### Calculated ionisation energy and electron affinity of films that contain gallium

This table gives calculated values, not measured ones: the ionisation energy and electron affinity of 8 films that contain gallium, obtained with LAK in VASP. A relaxation with PBEsol precedes these calculations and supplies the crystal structures.

```json
[
  {"crystal": "GaTlTe2(101)", "crystal structure": "I4/mcm", "film": "10.5 Å", "ionisation energy (eV)": 4.8, "electron affinity (eV)": 3.95},
  {"crystal": "GaAlSb2(11-20)", "crystal structure": "R3m", "film": "8.7 Å", "ionisation energy (eV)": 4.9, "electron affinity (eV)": 3.90},
  {"crystal": "Ga3In2As3P2(010)", "crystal structure": "Imm2", "film": "6.1 Å", "ionisation energy (eV)": 5.0, "electron affinity (eV)": 4.80},
  {"crystal": "Ga5Sb2As2P(11-20)", "crystal structure": "R3m", "film": "6.2 Å", "ionisation energy (eV)": 5.1, "electron affinity (eV)": 4.61},
  {"crystal": "GaInAs2(100)", "crystal structure": "Pmn2_1", "film": "4.2 Å", "ionisation energy (eV)": 5.4, "electron affinity (eV)": 3.50},
  {"crystal": "GaIn4As2P3(11-20)", "crystal structure": "R3m", "film": "4.2 Å", "ionisation energy (eV)": 5.6, "electron affinity (eV)": 3.53},
  {"crystal": "Ga4InP5(11-20)", "crystal structure": "R3m", "film": "3.9 Å", "ionisation energy (eV)": 5.9, "electron affinity (eV)": 3.61},
  {"crystal": "KGaF4(100)", "crystal structure": "I-4m2", "film": "3.7 Å", "ionisation energy (eV)": 8.4, "electron affinity (eV)": 3.05}
]
```

A larger electron affinity tends to go with a lower ionisation energy in this table. Counter to this tendency, the ionisation energy of Ga3In2As3P2(010) (5.0 eV) is higher than that of GaTlTe2(101) (4.8 eV), even though the electron affinity of Ga3In2As3P2(010) is larger (4.80 eV vs 3.95 eV). Another exception involves Ga5Sb2As2P(11-20) and GaAlSb2(11-20). The electron affinity of Ga5Sb2As2P(11-20) is larger than that of GaAlSb2(11-20), at 4.61 eV versus 3.90 eV, but its ionisation energy of 5.1 eV is higher than the 4.9 eV of GaAlSb2(11-20). Ga3In2As3P2(010) has the largest electron affinity in the table, at 4.80 eV, and KGaF4(100) the smallest, at 3.05 eV. The 4 crystals that contain phosphorus have a mean electron affinity of 4.14 eV, the others a mean of 3.60 eV.